Computed net spin moment per atom, mean nearest-neighbour distance and density of selected crystals of space group F-43m

The table below gives the net spin moment per atom, mean nearest-neighbour distance and density of 6 crystals of space group F-43m. All values were calculated with PBEsol in VASP.

| crystal | net moment per atom (μB) | mean nearest-neighbour distance (Å) | density (g/cm³) |
|---|---|---|---|
| MgAl4CuO8 | 0.07 | 1.92 | 4.1 |
| SrCaZrVO6 | 0.10 | 2.09 | 4.9 |
| SrCaNbFeO6 | 0.10 | 2.06 | 5.4 |
| LiNdMgHg | 0.97 | 3.12 | 6.7 |
| ErYGaCd | 0.62 | 3.13 | 7.7 |
| EuZnCdPd | 1.73 | 2.96 | 9.1 |

Of the crystals in the table, EuZnCdPd has the highest density (9.1 g/cm³) and MgAl4CuO8 the lowest (4.1 g/cm³). As a rule, the net spin moment per atom is larger where the density is higher, though the rule is not strict.

One exception is ErYGaCd. Its density is higher than that of LiNdMgHg (7.7 g/cm³ against 6.7 g/cm³), and still its net spin moment per atom, at 0.62 μB, is smaller than that of LiNdMgHg, at 0.97 μB. The mean density is 4.8 g/cm³ for the 3 crystals that contain oxygen and 7.8 g/cm³ for all others.